**Comparing crystals of three elements by maximum atomic spin moment, Fermi velocity and volume per atom**

The table below lists the maximum atomic spin moment, Fermi velocity and volume per atom of 10 crystals of three elements, all calculated with PBEsol in VASP 6.6.1.

```
crystal	structure	max. spin moment of an atom (μB)	mean Fermi velocity (×10⁵ m/s)	volume per atom (Å³)
MnCdTe2	P-3m1	4.092	3.82	25.2
MnInPd2	Heusler	3.867	7.04	15.7
MnFePd	P3m1	3.248	3.14	13.3
FeCoPd	P3m1	2.695	2.42	12.3
Fe2CoCu	Cmmm	2.471	3.00	11.0
CrCo2Ge	Heusler	2.091	1.92	11.3
ScVCu2	P4/mmm	1.206	2.49	14.6
NiMoSi	half-Heusler	0.898	2.07	14.2
NiAuPd2	P3m1	0.761	2.36	14.3
TiNi2Cu	R3m	0.340	2.23	11.9
```

On the whole, crystals with a larger maximum atomic spin moment also have a higher Fermi velocity, though the rule is not strict. The trend is not without exceptions. The maximum atomic spin moment of CrCo2Ge is larger than that of NiAuPd2, 2.091 μB compared with 0.761 μB, but the Fermi velocity of CrCo2Ge is lower: 1.92 ×10⁵ m/s against 2.36 ×10⁵ m/s. Among the 3 crystals that contain manganese, the mean Fermi velocity comes to 4.67 ×10⁵ m/s, whereas the other crystals average 2.36 ×10⁵ m/s.